Using the unnamed code and the r2SCAN+rVV10 method, we computed the defect formation energy and density of states near the Fermi level for 6 point defects in crystals that contain palladium, and the table gathers them in one place.

```json
[
  {"crystal": "NiPdGe", "crystal structure": "P4/nmm", "defect": "Ge vacancy, cell of 23 atoms", "defect formation energy (eV)": 2.65, "DOS within 0.4 eV of the Fermi level (states/eV per atom)": 0.38},
  {"crystal": "Pd3Pb2As", "crystal structure": "R-3m", "defect": "Pb-on-Pd antisite, cell of 24 atoms", "defect formation energy (eV)": 1.63, "DOS within 0.4 eV of the Fermi level (states/eV per atom)": 0.36},
  {"crystal": "PdSe2", "crystal structure": "Pa-3", "defect": "Se-on-Pd antisite, cell of 24 atoms", "defect formation energy (eV)": 1.50, "DOS within 0.4 eV of the Fermi level (states/eV per atom)": 0.52},
  {"crystal": "NbCuPd6", "crystal structure": "P4/mmm", "defect": "Cu-on-Pd antisite (next to 4 Cu and 8 Pd), cell of 32 atoms", "defect formation energy (eV)": 0.05, "DOS within 0.4 eV of the Fermi level (states/eV per atom)": 0.65},
  {"crystal": "CuPd2Sn", "crystal structure": "Pmmm", "defect": "H interstitial, cell of 33 atoms", "defect formation energy (eV)": 0.03, "DOS within 0.4 eV of the Fermi level (states/eV per atom)": 0.42},
  {"crystal": "PdF5", "crystal structure": "C2/c", "defect": "F vacancy (site 3 of 3), cell of 35 atoms", "defect formation energy (eV)": -0.11, "DOS within 0.4 eV of the Fermi level (states/eV per atom)": 0.78}
]
```

No crystal here exceeds the Ge vacancy in NiPdGe in defect formation energy, which reaches 2.65 eV, and none falls below the F vacancy in PdF5, at -0.11 eV. As a rule of thumb, the defect formation energy runs against the density of states near the Fermi level here. A crystal whose density of states near the Fermi level is higher mostly has a defect formation energy that is lower. Compare the Ge vacancy in NiPdGe and the Pb-on-Pd antisite in Pd3Pb2As: the density of states near the Fermi level is higher for the Ge vacancy in NiPdGe (0.38 states/eV per atom, against 0.36 states/eV per atom), while the defect formation energy is higher (2.65 eV, against 1.63 eV). The defects considered here are neutral, and their energies refer to atoms exchanged with the pure elements.